The layer spacing and electron affinity of sheets that contain gallium

In the table, 11 sheets that contain gallium appear with their layer spacing and electron affinity. Each value was calculated with PBE+D3(BJ) in the unnamed plane-wave code.

| crystal | form | layer spacing (Å) | electron affinity (eV) |
|---|---|---|---|
| Ga3Te2Se | 2 layers | 7.271 | 3.72 |
| AlGaTe2 | 2 layers | 8.422 | 3.83 |
| GaS | 3 layers | 7.737 | 3.92 |
| GaSe | turned 180°, Se over a hollow | 7.904 | 3.96 |
| Ga3SeS2 | 3 layers | 7.801 | 3.99 |
| ZnGa2S4 | 2 layers | 12.113 | 4.14 |
| GaTeCl | 2 layers | 7.201 | 4.26 |
| Ga3InSe4 | 2 layers | 8.057 | 4.27 |
| GaIn2Se3 | 2 layers | 8.212 | 4.41 |
| GaIn3Se3S | 2 layers | 8.175 | 4.59 |
| Li3AlGa2S6 | 3 layers | 4.973 | 4.62 |

In this set, the electron affinity ranged from 3.72 eV for Ga3Te2Se to 4.62 eV for Li3AlGa2S6. In this table, the electron affinity and the layer spacing showed no clear relation to each other. Nearly equal electron affinities did not mean similar layer spacings: GaIn3Se3S and Li3AlGa2S6, at 4.59 eV and 4.62 eV, had layer spacings of 8.175 Å and 4.973 Å. We split the table into the 3 crystals that contain indium and the others. The mean electron affinity was 4.42 eV for the first group and 4.05 eV for the second.